C-axis Drude plasma energy and heat capacity at 300 K of crystals of space group R-3m

The table below lists the c-axis Drude plasma energy and heat capacity at 300 K of 8 crystals of space group R-3m, calculated with PBEsol in VASP.

| crystal | c-axis Drude plasma energy (eV) | isobaric heat capacity at 300 K (J/(K·mol of atoms)) |
|---|---|---|
| NaTiS2 | 1.0 | 23.55 |
| Sr2N | 1.1 | 23.49 |
| AgSbTe2 | 4.1 | 25.76 |
| Al2PN | 4.7 | 21.66 |
| CuPt | 4.9 | 24.64 |
| AlAg | 7.1 | 24.60 |
| GaInAs2 | 7.5 | 25.68 |
| AlNi | 7.9 | 23.04 |

In terms of c-axis Drude plasma energy, AlNi comes out on top with 7.9 eV, and NaTiS2 at the bottom with 1.0 eV. When heat capacity at 300 K is compared with c-axis Drude plasma energy, no clear pattern is found for these crystals. The c-axis Drude plasma energy of AgSbTe2 (4.1 eV) and that of GaInAs2 (7.5 eV) differ clearly, even though their heat capacity at 300 K is almost the same (25.76 J/(K·mol of atoms) and 25.68 J/(K·mol of atoms)).